Crystals of space group P3m1 that contain phosphorus: band gaps

For this exercise I calculated the band gaps of 10 crystals of space group P3m1 that contain phosphorus with G0W0@PBE, running VASP, and collected the results in the table below. I took crystal structures that had already been relaxed with PBEsol. The mean atomic mass in the table is not a result of the calculations. It follows from the formula alone.

```
crystal    mean atomic mass (u)  band gap (eV)
Ga2B2PN3                  29.26          1.996
Ga3InP4                   55.99          1.663
LaAlAsP                   67.95          0.637
RbAu3PI                  139.04          0.394
Ga6AsP5                   54.01          1.952
MgZnPI                    61.89          1.955
AlIn2P3                   58.26          1.898
Al2GaAs2P                 50.75          1.835
Al3AsP2                   36.30          2.015
Al2GaAsP2                 43.43          2.042
```

No crystal in the table has a band gap above that of Al2GaAsP2 (2.042 eV) or below that of RbAu3PI (0.394 eV). I see a tendency for mean atomic mass and band gap to move in opposite directions, with some exceptions.

Not every pair fits. The band gap of MgZnPI is larger than that of Al2GaAs2P (1.955 eV against 1.835 eV), although the mean atomic mass of MgZnPI is higher (61.89 u against 50.75 u). I split the table into the 5 crystals that contain gallium and the remaining ones. Their mean band gaps are 1.898 eV and 1.380 eV.